### Computed volume per atom and formation energy across crystals that contain selenium

I run PET-OMat-S calculations in UPET 0.3.1 for 17 crystals that contain selenium, and the table shows the resulting volume per atom and formation energy. The column with the mean atomic mass needs no calculation beyond the formula.

| crystal | structure | volume per atom (Å³) | mean atomic mass (u) | formation energy (eV/atom) |
|---|---|---|---|---|
| Zn8Te3SeS4 | P3m1 | 24.04 | 69.57 | -0.612 |
| CoNiSe4 | P2/m | 17.71 | 72.25 | -0.267 |
| Cd3SeS2 | Cmc2_1 | 27.36 | 80.05 | -0.639 |
| V2Se5 | Cmmm | 25.99 | 70.96 | -0.271 |
| Ge7TeSe6 | C2/m | 23.44 | 79.27 | -0.180 |
| Mg2TeSe | I-42d | 30.51 | 63.80 | -1.057 |
| Cu3AsSe4 | I-42m | 22.09 | 72.68 | -0.153 |
| Mg2SeS | I-42d | 24.96 | 39.91 | -1.331 |
| InBiSe2 | R-3m | 29.51 | 120.44 | -0.394 |
| Mg3TeSeS | Imm2 | 27.86 | 51.92 | -1.153 |
| Na3AlGeSe | Ima2 | 25.68 | 41.26 | -0.474 |
| Li8Se3S | Pm-3m | 17.37 | 27.04 | -1.291 |
| InAu2BSe4 | I-4 | 23.83 | 104.43 | -0.123 |
| KHf2InSe6 | Amm2 | 29.38 | 98.47 | -0.883 |
| La2MnAlSe6 | Fm-3m | 23.88 | 83.36 | -1.060 |
| ZnCdSeS | Pm | 24.76 | 72.21 | -0.683 |
| Pb5Te4Se | C2/m | 34.34 | 162.54 | -0.439 |

The mean atomic mass tells you little about the volume per atom here. The two show no clear link in this table. Li8Se3S has the smallest volume per atom, 17.37 Å³, and Pb5Te4Se the largest, 34.34 Å³. CoNiSe4 has a volume per atom of 17.71 Å³ and ZnCdSeS one of 24.76 Å³, although their mean atomic mass is almost the same (72.25 u and 72.21 u).

The calculations do not tell us whether every one of these crystals can be made, and some are known only on paper.